**Worked example: densities of crystals of three elements**

The following table contains calculated values of densities for 19 crystals of three elements. The calculations were carried out in VASP with PBE. No calculation is needed for the mean atomic mass, since it follows from the formula of each crystal. Volumes calculated with PBE are usually slightly larger than measured ones, so the densities come out slightly too low.

```
crystal           mean atomic mass (u)  density (g/cm³)
AlBP2 (I-42d)                    24.93             2.62
ScSiP (I4/mmm)                   34.67             3.25
CaZrB2 (P4mm)                    38.23             4.13
Al6SiSe3 (Pm-3m)                 42.69             3.14
SrCoN2 (P4/mmm)                  43.64             5.39
Zr2Si2C (P6/mmm)                 50.13             3.65
Be2Cd2O (P4/mmm)                 51.77             5.25
MgCd3O4 (Cmmm)                   53.19             6.96
GaCuP (P4/mmm)                   54.75             4.83
Ca2Ag2O (Fd-3m)                  62.38             4.01
ZrIn2S2 (P-3m1)                  77.00             5.24
In2Ni3Se2 (R-3m)                 80.52             7.54
HfTi2Ge3 (P-4m2)                 82.02             7.76
Cd3NiO (Pm-3m)                   82.38             7.39
Nb2Te2S (Cmmm)                   94.61             5.15
MgIr3As (Pm-3m)                 135.18            11.75
HoTeI (P-6m2)                   139.81             7.45
NdPbI4 (P4/mmm)                 143.17             5.89
SrTlW (P4/mmm)                  158.61             7.62
```

The density ranges from 2.62 g/cm³ for AlBP2 to 11.75 g/cm³ for MgIr3As. As a rule, crystals with a higher density are seen to have a higher mean atomic mass as well, although there are exceptions. An exception to this tendency is formed by SrCoN2 and Ca2Ag2O. The density of SrCoN2 is higher (5.39 g/cm³ against 4.01 g/cm³), yet its mean atomic mass (43.64 u) is lower than that of Ca2Ag2O (62.38 u). Heavier atoms are found in Ca2Ag2O than in SrCoN2, and still Ca2Ag2O has the lower density. The larger volume per atom accounts for this: 25.8 Å³ in Ca2Ag2O, against 13.4 Å³ in SrCoN2.